# Table of volume per atom and bulk modulus for crystals of space group Fm-3m

Here are 7 crystals of space group Fm-3m with their volume per atom and bulk modulus. Every value comes from an r2SCAN calculation run in VASP.

| crystal | volume per atom (Å³) | bulk modulus (GPa) |
|---|---|---|
| Rb2TaNbO6 | 13.2 | 197.5 |
| W3Mo | 15.9 | 309.0 |
| Au7W | 17.3 | 174.2 |
| Ta3Nb | 18.2 | 198.1 |
| Li3Pb | 18.7 | 26.9 |
| Ba2AlOsS6 | 21.6 | 83.8 |
| Ca6SiBiN2 | 22.7 | 60.8 |

Ca6SiBiN2 has the largest volume per atom in the table, at 22.7 Å³, and Rb2TaNbO6 the smallest, at 13.2 Å³. Look down the table and a trend appears: crystals whose volume per atom is larger usually have a bulk modulus that is lower. W3Mo and Rb2TaNbO6 go against this trend. W3Mo has the larger volume per atom (15.9 Å³ against 13.2 Å³), yet its bulk modulus is higher, at 309.0 GPa against 197.5 GPa.